Crystals of space group P4_2/mnm: minimum direct gaps

We calculated the minimum direct gaps of 6 crystals of space group P4_2/mnm with LDA. The runs were done in GPAW 26.7.0. The table shows the results. Before these calculations, the structures were relaxed with PBEsol. Note on the mean atomic mass: it is taken from the formula. It was not calculated.

| crystal | minimum direct gap (eV) | mean atomic mass (u) |
|---|---|---|
| GeO2 | 1.5 | 34.88 |
| TiO2 | 1.8 | 26.62 |
| HfO2 | 3.8 | 70.16 |
| Li2TiF6 | 4.6 | 19.53 |
| SiO2 | 5.4 | 20.03 |
| BeO | 7.2 | 12.51 |

Crystals with a larger minimum direct gap mostly have a lower mean atomic mass. Compare HfO2 and GeO2. HfO2 has a larger minimum direct gap, 3.8 eV against 1.5 eV. Yet its mean atomic mass is higher, 70.16 u against 34.88 u. The minimum direct gap ranges from 1.5 eV for GeO2 to 7.2 eV for BeO.